The Fermi velocities shown below were computed for 19 crystals of two elements using LDA (VWN) in FLEUR. The crystal structures entering these calculations had been relaxed with PBEsol in a prior step. The mean atomic mass listed in the table follows from the formula alone and was not computed.

```
crystal	mean atomic mass (u)	mean Fermi velocity (×10⁵ m/s)
InBi (Pmmn)	161.90	10.329
InBi (R-3m)	161.90	11.956
ScPt3 (Cu3Au type)	157.55	4.004
MnPt (R-3m)	125.01	3.321
MnPt (P4/mmm)	125.01	4.234
InAg (WC type)	111.34	11.173
CuSn (P4/nmm)	91.13	9.114
ZnPd (P4/mmm)	85.90	10.859
LaS (rock salt)	85.48	7.078
YSe (rock salt)	83.94	8.494
Al2Ir (antifluorite)	82.06	8.479
ZrCu (WC type)	77.39	3.518
Co3Pd (R-3m)	70.80	2.970
AlRu (CsCl type)	64.03	5.678
FeNi (Pmmn)	57.27	2.545
ZnS (rock salt)	48.72	4.166
CoSi (P4/mmm)	43.51	3.110
MnAl (CsCl type)	40.96	2.648
TiS (NiAs type)	39.96	2.773
```

In most cases, a crystal with a higher mean atomic mass than another also has a higher Fermi velocity. An example of an exception is provided by MnPt (R-3m) and Al2Ir. The mean atomic mass is higher for MnPt (R-3m) (125.01 u) than for Al2Ir (82.06 u), but the Fermi velocity is lower for MnPt (R-3m), at 3.321 ×10⁵ m/s against 8.479 ×10⁵ m/s. Another exception is found in ScPt3 and YSe. Here ScPt3 has the higher mean atomic mass, 157.55 u against 83.94 u for YSe, while its Fermi velocity of 4.004 ×10⁵ m/s is lower than that of YSe, which is 8.494 ×10⁵ m/s. The highest Fermi velocity in the table belongs to InBi (R-3m) (11.956 ×10⁵ m/s), and the lowest to FeNi (2.545 ×10⁵ m/s).